The following density and volume per atom of 17 crystals of space group P1 come from calculations I ran in VASP 6.6.1 with PBEsol. The mean atomic mass is not a calculated result but follows directly from the formula.

```json
[
  {"crystal": "Cs8TiSn7I24", "mean atomic mass (u)": 124.69, "density (g/cm³)": 4.43, "volume per atom (Å³)": 46.7},
  {"crystal": "Cs8Sn3Pb5Br24", "mean atomic mass (u)": 109.33, "density (g/cm³)": 4.60, "volume per atom (Å³)": 39.5},
  {"crystal": "KMgI3", "mean atomic mass (u)": 88.82, "density (g/cm³)": 3.85, "volume per atom (Å³)": 38.3},
  {"crystal": "Bi2Te3", "mean atomic mass (u)": 160.15, "density (g/cm³)": 7.99, "volume per atom (Å³)": 33.3},
  {"crystal": "Sn2PbSb4", "mean atomic mass (u)": 133.09, "density (g/cm³)": 7.34, "volume per atom (Å³)": 30.1},
  {"crystal": "NaScTe2", "mean atomic mass (u)": 80.79, "density (g/cm³)": 5.08, "volume per atom (Å³)": 26.4},
  {"crystal": "As2Se", "mean atomic mass (u)": 76.27, "density (g/cm³)": 5.79, "volume per atom (Å³)": 21.9},
  {"crystal": "Si7Ge9", "mean atomic mass (u)": 53.14, "density (g/cm³)": 4.11, "volume per atom (Å³)": 21.5},
  {"crystal": "AlGa3P4", "mean atomic mass (u)": 45.01, "density (g/cm³)": 3.70, "volume per atom (Å³)": 20.2},
  {"crystal": "ScAl2As3", "mean atomic mass (u)": 53.95, "density (g/cm³)": 4.82, "volume per atom (Å³)": 18.6},
  {"crystal": "Zn3In2Au3", "mean atomic mass (u)": 127.09, "density (g/cm³)": 11.71, "volume per atom (Å³)": 18.0},
  {"crystal": "Hf8Si13", "mean atomic mass (u)": 85.38, "density (g/cm³)": 7.96, "volume per atom (Å³)": 17.8},
  {"crystal": "Ir2Ru5", "mean atomic mass (u)": 127.11, "density (g/cm³)": 14.26, "volume per atom (Å³)": 14.8},
  {"crystal": "Al3Cu2", "mean atomic mass (u)": 41.61, "density (g/cm³)": 4.75, "volume per atom (Å³)": 14.6},
  {"crystal": "PbHNO4", "mean atomic mass (u)": 40.89, "density (g/cm³)": 5.01, "volume per atom (Å³)": 13.5},
  {"crystal": "K2MgZnF6", "mean atomic mass (u)": 28.19, "density (g/cm³)": 3.60, "volume per atom (Å³)": 13.0},
  {"crystal": "VN2", "mean atomic mass (u)": 26.32, "density (g/cm³)": 5.87, "volume per atom (Å³)": 7.4}
]
```

- I find the largest value of volume per atom for Cs8TiSn7I24, 46.7 Å³, and the smallest for VN2, 7.4 Å³.
- I see a general tendency for volume per atom and mean atomic mass to increase together.
- NaScTe2 goes against this. Its volume per atom is larger than that of Ir2Ru5 (26.4 Å³ against 14.8 Å³), yet its mean atomic mass is lower (80.79 u against 127.11 u).
- I see the same kind of exception when comparing As2Se with Zn3In2Au3. The volume per atom of As2Se is larger, 21.9 Å³ against 18.0 Å³, yet the mean atomic mass of As2Se is lower, 76.27 u against 127.09 u for Zn3In2Au3.